# Calculated elastic constant C11 and volume per atom of crystals of three elements

The table below lists the elastic constant C11 and volume per atom of 13 crystals of three elements, calculated with PBE in the unnamed plane-wave code.

```
crystal   structure  C11 (GPa)  volume per atom (Å³)
BaCa4Si3     P4/mmm         63                30.223
SnSeS           R3m         67                26.299
AuPS4           I-4         51                23.980
Ga2AsP          R3m        136                22.303
Sc3InC        Pm-3m        212                18.876
Mn3GaP        Pm-3m        137                16.860
AgNbO3        Fd-3m        171                14.543
Ge3Sn3N8         R3        212                13.511
Cu6PtAs       Fm-3m        180                13.115
ScInO3         R-3c        260                12.682
ZrGeO4       I4_1/a        380                10.755
ZnSiN2         P3m1        301                10.748
TiMoN2     P6_3/mmc        531                 9.907
```

Values of the elastic constant C11 extend from 531 GPa in the case of TiMoN2 to 51 GPa in the case of AuPS4. Crystals with a higher elastic constant C11 generally have a smaller volume per atom. Compared with AgNbO3, Sc3InC has a higher elastic constant C11 (212 GPa versus 171 GPa) but a larger volume per atom (18.876 Å³ versus 14.543 Å³), contrary to the general pattern. A mean elastic constant C11 of 348 GPa is found for the 3 crystals that contain nitrogen, against 166 GPa for all others in the table.